## Calculated defect formation energy and maximum shift of a host atom of point defects in crystals that contain zinc

The table below lists the defect formation energy and maximum shift of a host atom of 11 point defects in crystals that contain zinc, all calculated with PET-OMat-S in UPET 0.3.1.

| crystal | crystal structure | defect | defect formation energy (eV) | max. shift of a host atom (Å) |
|---|---|---|---|---|
| Zn11Ir2 | I-43m | Ir vacancy, cell of 25 atoms | 1.730 | 0.2 |
| Na2MgZnAs2 | P-4m2 | Na-on-Mg antisite, −2% biaxial strain in the (001) plane, cell of 24 atoms | 1.184 | 0.1 |
| ZnGa2Te4 | I-4 | Ga-on-Zn antisite, cell of 35 atoms | 0.481 | 0.0 |
| Mg3ZnIn2 | P-62m | H interstitial, cell of 37 atoms | 0.278 | 0.2 |
| ZnCd2S3 | Cmc2_1 | Cd vacancy (site 2 of 2), cell of 23 atoms | 3.905 | 0.2 |
| Zn2InCuSe4 | I-42m | Se vacancy, cell of 31 atoms | 2.397 | 0.8 |
| ZnCdSiO4 | I2_12_12_1 | Cd-on-Si antisite, cell of 28 atoms | 9.740 | 0.7 |
| ZnS | P6_3mc | Zn interstitial, cell of 37 atoms | 4.504 | 0.1 |
| Zn2BeS3 | P3m1 | Zn vacancy (site 1 of 2), cell of 23 atoms | 3.863 | 0.1 |
| Zn3Sn2PbP6 | P-4m2 | P interstitial, cell of 25 atoms | 1.219 | 1.7 |
| ZnCdSe2 | P3m1 | Zn interstitial, cell of 33 atoms | 1.712 | 0.2 |

The defect formation energy ranges from 0.278 eV for the H interstitial in Mg3ZnIn2 up to 9.740 eV for the Cd-on-Si antisite in ZnCdSiO4. The maximum shift of a host atom and the defect formation energy show no clear relation to each other in this table.

Only neutral defects are treated, and the energies assume that atoms are exchanged with the pure elements.